The following table contains calculated values: the shear modulus, formation energy and elastic constant C33 of 12 crystals of space group P3m1, obtained with PBEsol in VASP.

| crystal | shear modulus (GPa) | formation energy (eV/atom) | C33 (GPa) |
|---|---|---|---|
| AlGaIn2Sb4 | 23.2 | -0.0643 | 96 |
| HgPb2TeS2 | 7.4 | -0.2829 | 27 |
| AlGaIn2P4 | 37.8 | -0.3098 | 156 |
| AlGeP | 46.9 | -0.3258 | 161 |
| SrGaGeH | 42.5 | -0.5334 | 66 |
| BaAlGeH | 40.1 | -0.5757 | 63 |
| Zn2BeSe2S | 33.5 | -0.7025 | 148 |
| Sc3GaAs4 | 8.1 | -0.7754 | 106 |
| Mg2CdTe2Se | 13.5 | -0.7800 | 65 |
| Ta3NbN2 | 128.1 | -0.9600 | 452 |
| ZrNbN | 98.3 | -1.1750 | 397 |
| LaYS3 | 18.6 | -2.1012 | 64 |

In general, a higher elastic constant C33 goes together with a higher shear modulus. Sc3GaAs4 and BaAlGeH form an exception: with elastic constant C33 values of 106 GPa and 63 GPa, the shear modulus of Sc3GaAs4 (8.1 GPa) is lower than that of BaAlGeH (40.1 GPa). The tendency is also not followed by Zn2BeSe2S and SrGaGeH. In this pair it is Zn2BeSe2S that has the higher elastic constant C33, at 148 GPa compared with 66 GPa for SrGaGeH. Its shear modulus, however, is lower, amounting to 33.5 GPa as against 42.5 GPa. Of the crystals listed, Ta3NbN2 has the highest elastic constant C33, 452 GPa, and HgPb2TeS2 the lowest, 27 GPa.